Mean nearest-neighbour distance, energy above the bulk, layer spacing and minimum direct gap of sheets that contain selenium

We use GPAW 26.7.0 with PBE+D3(BJ) to calculate the mean nearest-neighbour distance, energy above the bulk, layer spacing and minimum direct gap of 8 sheets that contain selenium. The table shows the results.

| crystal | form | mean nearest-neighbour distance (Å) | energy above the bulk (J/m²) | layer spacing (Å) | minimum direct gap (eV) |
|---|---|---|---|---|---|
| P2Se3 | 2 layers | 2.3050 | 0.40 | 4.8787 | 1.748 |
| Ga5InSe4S2 | 2 layers | 2.4323 | 0.30 | 7.9676 | 1.587 |
| Ga4In2Se3S3 | 2 layers | 2.4323 | 0.30 | 8.0063 | 1.513 |
| Sn3SeS5 | 3 layers | 2.5924 | 0.34 | 5.8834 | 1.289 |
| Sn2Se3S | 3 layers | 2.6621 | 0.36 | 5.9927 | 0.802 |
| Hf2Se3S | 2 layers | 2.6057 | 0.44 | 6.0533 | 0.541 |
| Sb2As2Te5Se | 2 layers | 2.8486 | 0.48 | 9.7283 | 0.463 |
| Sb4Te5Se | 2 layers | 2.9924 | 0.47 | 9.9428 | 0.354 |

Crystals with a larger minimum direct gap tend to have a smaller mean nearest-neighbour distance. Compared with Hf2Se3S, Sn2Se3S goes against the trend. It has a larger minimum direct gap, 0.802 eV instead of 0.541 eV, and still its mean nearest-neighbour distance of 2.6621 Å is larger than the 2.6057 Å of Hf2Se3S. The mean nearest-neighbour distance ranges from 2.3050 Å for P2Se3 up to 2.9924 Å for Sb4Te5Se.